We calculated the density, formation energy and mean nearest-neighbour distance of 8 crystals of space group Immm that contain carbon with PBEsol, running the calculations in VASP. The table gathers the results. The mean atomic mass is listed for convenience. It is taken from the formula, not from the calculations. We cannot tell from these calculations whether all of the crystals can be made. Some of them exist only on paper.

```json
[
  {"crystal": "LiC", "density (g/cm³)": 1.4, "formation energy (eV/atom)": 0.054, "mean atomic mass (u)": 9, "mean nearest-neighbour distance (Å)": 1.719},
  {"crystal": "SiSnC2O8", "density (g/cm³)": 4.5, "formation energy (eV/atom)": -1.039, "mean atomic mass (u)": 25, "mean nearest-neighbour distance (Å)": 1.483},
  {"crystal": "HfTi2CN2", "density (g/cm³)": 8.5, "formation energy (eV/atom)": -1.629, "mean atomic mass (u)": 52, "mean nearest-neighbour distance (Å)": 2.159},
  {"crystal": "HfNb2CN2", "density (g/cm³)": 10.2, "formation energy (eV/atom)": -1.268, "mean atomic mass (u)": 67, "mean nearest-neighbour distance (Å)": 2.195},
  {"crystal": "Ta2NbC3", "density (g/cm³)": 12.4, "formation energy (eV/atom)": -0.664, "mean atomic mass (u)": 82, "mean nearest-neighbour distance (Å)": 2.217},
  {"crystal": "Ta3NiC4", "density (g/cm³)": 13.3, "formation energy (eV/atom)": -0.189, "mean atomic mass (u)": 81, "mean nearest-neighbour distance (Å)": 1.862},
  {"crystal": "Hf2TaC3", "density (g/cm³)": 13.5, "formation energy (eV/atom)": -0.951, "mean atomic mass (u)": 96, "mean nearest-neighbour distance (Å)": 2.257},
  {"crystal": "Ta3W2C5", "density (g/cm³)": 15.1, "formation energy (eV/atom)": -0.323, "mean atomic mass (u)": 97, "mean nearest-neighbour distance (Å)": 2.193}
]
```

Sort the rows by mean nearest-neighbour distance and the mean atomic mass mostly climbs along with it, so a larger mean nearest-neighbour distance usually means a higher mean atomic mass. The trend breaks for Ta2NbC3 and Ta3W2C5: Ta2NbC3 has a larger mean nearest-neighbour distance (2.217 Å, against 2.193 Å for Ta3W2C5), but the mean atomic mass of Ta2NbC3 is lower, at 82 u against 97 u. Start by finding the ends of the range. Hf2TaC3 has the largest mean nearest-neighbour distance in the table, 2.257 Å, and SiSnC2O8 has the smallest mean nearest-neighbour distance, 1.483 Å.